This table gives the density, band gap and mean nearest-neighbour distance of 9 crystals of space group Cm that contain oxygen. The figures were calculated, using LDA within VASP. Keep in mind that LDA usually underestimates band gaps compared with measurement.

```
crystal	density (g/cm³)	band gap (eV)	mean nearest-neighbour distance (Å)
BaTaNb2O6	7.86	0.000	2.06
CdCu5O6	6.46	0.000	1.92
CrPdSeO	7.80	0.000	2.06
MgZn3O4	5.16	1.349	1.95
CdH2O2	5.19	1.533	1.24
Mg5CdO6	3.74	1.955	1.97
MgVPO6	3.33	2.118	1.65
TiZnWO6	6.40	2.591	1.82
Sc2AlGaO6	4.61	4.026	1.90
```

As a general trend, a crystal with a larger band gap tends to have a lower density. Compare TiZnWO6 with MgZn3O4. The band gap is 2.591 eV for TiZnWO6 and 1.349 eV for MgZn3O4, so TiZnWO6 has the larger band gap, but its density is higher: 6.40 g/cm³ against 5.16 g/cm³. The tendency fails too for Sc2AlGaO6 relative to MgVPO6. The band gap of Sc2AlGaO6 is larger (4.026 eV and 2.118 eV respectively), but its density is higher (4.61 g/cm³ and 3.33 g/cm³ respectively).